For 13 germanium-doped crystals, the table gives the substitution energy, distance to the site's neighbours and change in volume per atom as calculated with r2SCAN in the unnamed code.

```
crystal,crystal structure,defect,substitution energy (eV),mean distance to neighbours (Å),change in volume (%)
Nb3Sn,Pm-3n,"Ge-doped, cell of 32 atoms",-0.4,2.8760,-1.060
TiTaAl2,P2/m,"Ge-doped, cell of 36 atoms",-0.1,2.8706,-0.092
Al3Cu2,P-3m1,"Ge-doped, +1.6% biaxial strain in the (0001) plane, cell of 45 atoms",1.0,2.7820,0.292
SrGa2Au2,Cmme,"Ge-doped, cell of 30 atoms",0.2,2.6264,-0.043
In4CdSb4S,R3m,"Ge-doped, cell of 30 atoms",1.1,2.6161,-1.398
AlIn5As6,Cm,"Ge-doped, cell of 24 atoms",1.5,2.5844,0.206
AlGa3In2As6,P3m1,"Ge-doped, cell of 48 atoms",1.7,2.5356,0.568
ZnSnAs2,I-42d,"Ge-doped, cell of 32 atoms",1.2,2.5330,-0.036
HfCoNiSi2,C2/m,"Ge-doped, cell of 30 atoms",0.9,2.3055,0.673
Sr4SnO6,R-3c,"Ge-doped, cell of 44 atoms",0.0,1.9658,-1.472
SrTiO3,I4/mcm,"Ge-doped, cell of 40 atoms",4.8,1.9099,-0.949
Cs2SiF6,Fm-3m,"Ge-doped, cell of 36 atoms",3.7,1.8071,0.799
Si2CN4,Aea2,"Ge-doped, cell of 28 atoms",3.0,1.6494,-2.179
```

- The crystals with a higher substitution energy mostly have a smaller distance to the site's neighbours.
- One exception is Ge-doped In4CdSb4S, whose substitution energy (1.1 eV) is higher than that of Ge-doped Sr4SnO6 (0.0 eV) while its distance to the site's neighbours (2.6161 Å) is larger than that of Ge-doped Sr4SnO6 (1.9658 Å).
- Crystals that contain silicon (3 in the table) average 1.9207 Å in distance to the site's neighbours, the others 2.5300 Å.
- In the table, the largest distance to the site's neighbours belongs to Ge-doped Nb3Sn (2.8760 Å) and the smallest distance to the site's neighbours to Ge-doped Si2CN4 (1.6494 Å).

All defects are neutral. Their energies are given for exchange of atoms with the pure elements.